## Data on crystals that contain yttrium: formation energy and band gap

Listed here are 10 crystals that contain yttrium with their formation energy and band gap. All values were calculated with TPSS in VASP.

| crystal | formation energy (eV/atom) | band gap (eV) |
|---|---|---|
| YInN2 (R3m) | −0.6815 | 0.6 |
| Y4P2Se3 (P-6m2) | −1.4716 | 0.0 |
| YB6 (Pm-3m) | −0.4342 | 0.0 |
| Y4AsPSe3 (P-6m2) | −1.5040 | 0.0 |
| LuYB4C4 (P4/m) | −0.5386 | 0.0 |
| YB2C2 (P4/mbm) | −0.5669 | 0.0 |
| Y6O (P-31m) | −0.8368 | 0.0 |
| Y4Hf2TiSnO14 (C2/m) | −3.3380 | 3.1 |
| Y2Si2O7 (C2/m) | −3.3259 | 5.1 |
| YScTa2O8 (P2) | −3.2434 | 4.2 |

- At −0.4342 eV/atom, the formation energy of YB6 is the highest in the table, while Y4Hf2TiSnO14 has the lowest, −3.3380 eV/atom.
- In general, a higher formation energy goes with a smaller band gap in this table, though not in every case.
- Compared with Y4AsPSe3, YInN2 has the higher formation energy (−0.6815 eV/atom against −1.5040 eV/atom), but its band gap, 0.6 eV, is larger than the 0.0 eV of Y4AsPSe3.
- A mean formation energy of −2.6860 eV/atom holds for the 4 crystals that contain oxygen, against −0.8661 eV/atom for all others.